Calculations with PBE in SIESTA 5.4.2 supply the densities of states near the Fermi level of 18 crystals that contain zirconium, and the table collects the results. The structures used here were not relaxed with the same method but had been relaxed beforehand with PBEsol. The mean atomic mass requires no calculation of the crystal at all, since it follows from the formula.

| crystal | DOS within 0.2 eV of the Fermi level (states/eV per atom) | mean atomic mass (u) |
|---|---|---|
| ZrTa2NbSi4 (Pmmm) | 0.43 | 82.30 |
| ZrHfCN (P2_1/m) | 0.25 | 73.93 |
| ZrTi (Pmmn) | 1.12 | 69.55 |
| ZrNi3 (P6_3/mmc) | 0.26 | 66.83 |
| ZrPdSi2Ge2 (C2) | 0.50 | 66.51 |
| Zr2HfC2N (P3m1) | 0.17 | 66.49 |
| Zr2TaNbN4 (P-6m2) | 0.37 | 64.04 |
| Ba2ZrNbO6 (P4/mmm) | 0.22 | 55.48 |
| ZrRuN2 (P-3m1) | 0.65 | 55.08 |
| ZrCo2Si2 (I4/mmm) | 0.51 | 53.05 |
| ZrHfTi2N4 (Cm) | 0.39 | 52.68 |
| Zr2HfTi2N5 (Immm) | 0.38 | 52.67 |
| Zr2NbCN2 (I4mm) | 0.30 | 52.56 |
| ZrSi2 (Fddd) | 0.32 | 49.13 |
| ZrTi2NbSi4 (Pmmm) | 0.55 | 49.03 |
| ZrTiNbN3 (P3m1) | 0.39 | 45.67 |
| Zr2TiN3 (P-3m1) | 0.34 | 45.39 |
| ZrNbO4 (P4/mmm) | 0.72 | 41.35 |

For this set of crystals, the mean atomic mass and the density of states near the Fermi level vary largely independently of one another. If we separate out the 3 crystals that contain carbon, their mean density of states near the Fermi level is 0.24 states/eV per atom, while the others average 0.48 states/eV per atom.